## Distance to the site's neighbours and density of states near the Fermi level of zinc-doped crystals that contain ruthenium

The following table covers 6 zinc-doped crystals that contain ruthenium and gives their distance to the site's neighbours and density of states near the Fermi level as calculated with PBEsol in VASP 6.6.1.

| crystal | crystal structure | defect | mean distance to neighbours (Å) | DOS within 0.4 eV of the Fermi level (states/eV per atom) |
|---|---|---|---|---|
| Al4CuRu | I422 | Zn-doped, cell of 24 atoms | 2.60 | 0.5 |
| TiNbAl2Ru4 | P4/mmm | Zn-doped, cell of 32 atoms | 2.64 | 0.7 |
| Co2NiRuSi8 | P4/mmm | Zn-doped, cell of 24 atoms | 2.48 | 0.3 |
| TiRuGe | P4/nmm | Zn-doped, cell of 24 atoms | 2.69 | 0.6 |
| Al2CoRu | R-3m | Zn-doped, cell of 32 atoms | 2.72 | 0.5 |
| Ru4AsP | P4mm | Zn-doped, cell of 24 atoms | 2.60 | 1.0 |

The table shows no clear relation between the density of states near the Fermi level and the distance to the site's neighbours.